The following values of gap between filled and empty levels, distance to the site's neighbours, change in volume per atom and maximum atomic spin moment for 13 point defects in crystals that contain tantalum are calculated, not measured. The calculations used HSE06 as implemented in the unnamed code.

```
crystal	crystal structure	defect	gap between filled and empty levels (eV)	mean distance to neighbours (Å)	change in volume (%)	max. spin moment of an atom (μB)
Ta3N5	Cmcm	Ru-doped, cell of 48 atoms	1.4	2.05	-0.42	1.7
GdTaO4	C2/c	N-doped, cell of 24 atoms	2.4	1.94	0.94	6.9
LiTaO3	R3c	Zn-doped, cell of 40 atoms	2.2	2.07	0.99	0.8
Ba5Ta4O15	P-3m1	Cs-doped, cell of 24 atoms	0.0	2.91	1.02	0.2
ScTaO4	P2/c	25% Hf	0.4	2.08	1.72	0.4
CaTa4O11	P6_322	Hf-doped, cell of 32 atoms	1.9	2.07	2.12	0.4
Ba3SrTa2O9	P6_3/m	Cl-doped, cell of 30 atoms	1.3	3.06	2.48	0.2
Ca2Ta2O7	Fd-3m	P-doped, cell of 44 atoms	1.2	2.38	3.14	0.5
Ta2O5	C2/c	Cd-doped, cell of 28 atoms	2.2	2.26	3.36	1.1
YTaO4	P2/c	Sr-doped, cell of 24 atoms	0.0	2.54	4.51	0.2
Li7TaO6	R3	Zn-doped, cell of 28 atoms	1.4	2.16	4.91	0.1
TaBiO4	P-1	P-doped, cell of 24 atoms	1.9	2.53	5.55	0.5
TaGaO4	P2/c	P-doped, cell of 24 atoms	1.1	2.14	6.42	0.2
```

Where the maximum atomic spin moment is larger, the gap between filled and empty levels is usually larger too, although the relation is not strict. The tendency does not hold for ScTaO4 with 25% Hf and Zn-doped Li7TaO6. Although ScTaO4 with 25% Hf has a larger maximum atomic spin moment (0.4 μB, against 0.1 μB for Zn-doped Li7TaO6), its gap between filled and empty levels of 0.4 eV is smaller than the 1.4 eV of Zn-doped Li7TaO6.